## Computed density of states near the Fermi level and maximum atomic spin moment for a set of point defects in crystals that contain copper

The table below gives the density of states near the Fermi level and maximum atomic spin moment of 8 point defects in crystals that contain copper, as calculated with LDA in SIESTA. These calculations start from structures that had been relaxed with PBE.

```json
[
  {"crystal": "CoNiCu2", "crystal structure": "Cm", "defect": "Ir-doped, cell of 24 atoms", "DOS within 0.4 eV of the Fermi level (states/eV per atom)": 1.1, "max. spin moment of an atom (μB)": 1.7},
  {"crystal": "Co2NiCu3", "crystal structure": "P-3m1", "defect": "25% Pd", "DOS within 0.4 eV of the Fermi level (states/eV per atom)": 0.9, "max. spin moment of an atom (μB)": 1.6},
  {"crystal": "Cu3Pt2Ir", "crystal structure": "P3m1", "defect": "12.5% Ga", "DOS within 0.4 eV of the Fermi level (states/eV per atom)": 0.8, "max. spin moment of an atom (μB)": 0.0},
  {"crystal": "TiAl4Cu", "crystal structure": "P4/nmm", "defect": "V-doped, cell of 24 atoms", "DOS within 0.4 eV of the Fermi level (states/eV per atom)": 0.7, "max. spin moment of an atom (μB)": 0.0},
  {"crystal": "Ti2CuS4", "crystal structure": "spinel", "defect": "Fe-doped, cell of 28 atoms", "DOS within 0.4 eV of the Fermi level (states/eV per atom)": 0.6, "max. spin moment of an atom (μB)": 2.8},
  {"crystal": "FeCuIr4Se8", "crystal structure": "F-43m", "defect": "Fe-on-Ir antisite, cell of 28 atoms", "DOS within 0.4 eV of the Fermi level (states/eV per atom)": 0.6, "max. spin moment of an atom (μB)": 3.2},
  {"crystal": "CuS2", "crystal structure": "Pa-3", "defect": "Mn-doped, cell of 24 atoms", "DOS within 0.4 eV of the Fermi level (states/eV per atom)": 0.5, "max. spin moment of an atom (μB)": 1.8},
  {"crystal": "Al2CoCu", "crystal structure": "P4/mmm", "defect": "Cu-on-Al antisite, cell of 32 atoms", "DOS within 0.4 eV of the Fermi level (states/eV per atom)": 0.5, "max. spin moment of an atom (μB)": 0.0}
]
```

The values of the density of states near the Fermi level and those of the maximum atomic spin moment vary independently of one another, as far as this table shows.